The following densities of states near the Fermi level of 10 crystals of space group P4mm come from calculations I ran in SIESTA with PBE. Structural relaxation was done separately, with PBEsol, before these runs. Note on the table: the mean atomic mass is taken from the formula and is not a calculated quantity.

| crystal | DOS within 0.2 eV of the Fermi level (states/eV per atom) | mean atomic mass (u) |
|---|---|---|
| Ag3Ir3Sb2 | 0.470 | 143 |
| Al3Ni2Au3 | 0.392 | 99 |
| MnFeCoPt | 0.685 | 91 |
| Cu3Te2 | 0.385 | 89 |
| La2Al6AgAu | 0.254 | 74 |
| NiBiO3 | 0.322 | 63 |
| TiAlNiRu | 0.368 | 59 |
| Nb2Cr2CN | 0.426 | 53 |
| TiNbCr2C2 | 0.418 | 45 |
| NaLiFe2P2 | 0.444 | 34 |

At the top end of density of states near the Fermi level is MnFeCoPt with 0.685 states/eV per atom. At the bottom end is La2Al6AgAu with 0.254 states/eV per atom. In this set, knowing the density of states near the Fermi level of a crystal tells little about its mean atomic mass. Averaged over the 3 crystals that contain aluminium, the density of states near the Fermi level is 0.338 states/eV per atom. For the rest it is 0.450 states/eV per atom.